Crystals that contain zirconium: density and volume per atom

We calculated the density and volume per atom of 7 crystals that contain zirconium. The method was SevenNet-0, and the runs were done in SevenNet. The mean atomic mass is not a calculated result. It follows directly from the formula.

| crystal | density (g/cm³) | volume per atom (Å³) | mean atomic mass (u) |
|---|---|---|---|
| Zr2HfSnPb4O12 (I4mm) | 8.4 | 14.8 | 75 |
| ZrTiInN (P-6m2) | 6.9 | 16.1 | 67 |
| ZrHf5N6 (P-6m2) | 12.5 | 11.8 | 89 |
| ZrHf3N4 (Pm-3m) | 12.0 | 11.8 | 85 |
| LiZr2BiO6 (P4/mmm) | 5.8 | 14.2 | 49 |
| ZrTiSi4 (Pmmn) | 4.4 | 15.7 | 42 |
| Zr3Co3SiGe2 (P-6) | 7.5 | 15.4 | 69 |

In the table, ZrHf5N6 has the highest density. That value is 12.5 g/cm³. At the other end sits ZrTiSi4, with 4.4 g/cm³. Rank by mean atomic mass, then rank by density. The two rankings match completely.